Set out below are the band gap and electron affinity of 10 films that contain antimony. Every value was calculated with GPAW, using HSE06@PBE. The geometries used here are those obtained from an earlier relaxation with PBE.

<table>
<tr><th>crystal</th><th>crystal structure</th><th>film</th><th>band gap (eV)</th><th>electron affinity (eV)</th></tr>
<tr><td>Al2InSb3(11-20)</td><td>P3m1</td><td>4.5 Å</td><td>1.89</td><td>3.455</td></tr>
<tr><td>Na3Li3Sb2(11-20)</td><td>P3m1</td><td>12.7 Å</td><td>1.36</td><td>2.640</td></tr>
<tr><td>InSb(110)</td><td>–</td><td>9 Å, Sb at the surface</td><td>1.16</td><td>3.666</td></tr>
<tr><td>LiSbSe2(010)</td><td>P2_1/m</td><td>8.6 Å</td><td>0.96</td><td>4.428</td></tr>
<tr><td>Al10Ga5Sb6As9(100)</td><td>–</td><td>10 Å, Sb at the surface</td><td>0.95</td><td>4.060</td></tr>
<tr><td>GaSb(110)</td><td>–</td><td>11 Å, Sb at the surface</td><td>0.94</td><td>3.828</td></tr>
<tr><td>ZnSb(010)</td><td>Pbca</td><td>11.7 Å</td><td>0.82</td><td>3.924</td></tr>
<tr><td>Al3Sb2As(11-20)</td><td>P3m1</td><td>6.4 Å</td><td>0.69</td><td>4.694</td></tr>
<tr><td>Al2GaSb3(010)</td><td>Imm2</td><td>6.6 Å</td><td>0.62</td><td>4.417</td></tr>
<tr><td>AlGa2Sb3(11-20)</td><td>P3m1</td><td>6.6 Å</td><td>0.59</td><td>4.410</td></tr>
</table>

On the whole, crystals with a larger band gap have a smaller electron affinity, though the tendency is not without exceptions. The tendency does not hold for LiSbSe2(010) and ZnSb(010). Although the band gap of LiSbSe2(010) is larger (0.96 eV as against 0.82 eV), its electron affinity of 4.428 eV is larger than the 3.924 eV of ZnSb(010).

At 1.89 eV, the band gap of Al2InSb3(11-20) is the largest in the table, whereas that of AlGa2Sb3(11-20), at 0.59 eV, is the smallest. Those crystals that contain gallium, 4 in number, average 0.77 eV in band gap, whereas the rest average 1.15 eV.